9 crystals that contain gallium with their mean nearest-neighbour distance and density, calculated with PET-OMat-S+D3(BJ) in UPET. Unlike the other columns, mean atomic mass follows directly from the formula.

```
crystal        structure  mean nearest-neighbour distance (Å)  density (g/cm³)  mean atomic mass (u)
AlGaIn2N4             Pc                               1.9794              6.0                  47.8
AlGaAg2Te2Se2         C2                               2.5304              5.5                  90.7
Ga2In2TeSe3         P3m1                               2.6098              5.4                  91.7
Ga3AlN4             P3m1                               1.9277              5.4                  36.5
Ga4InAs5            Imm2                               2.4768              5.3                  76.8
GaInP2             P-4m2                               2.4216              4.5                  61.6
Al2GaIn3Se3S3         Cm                               2.4886              4.4                  66.8
AlGaCu2S4            I-4                               2.2690              4.0                  44.0
AlGa2BP4              Pm                               2.1660              3.5                  37.6
```

Mostly, a crystal with a larger mean nearest-neighbour distance also has a higher mean atomic mass. Al2GaIn3Se3S3 and Ga4InAs5 go against this. Al2GaIn3Se3S3 has the larger mean nearest-neighbour distance (2.4886 Å against 2.4768 Å) but a lower mean atomic mass (66.8 u against 76.8 u). Mean nearest-neighbour distance ranges from 1.9277 Å for Ga3AlN4 to 2.6098 Å for Ga2In2TeSe3.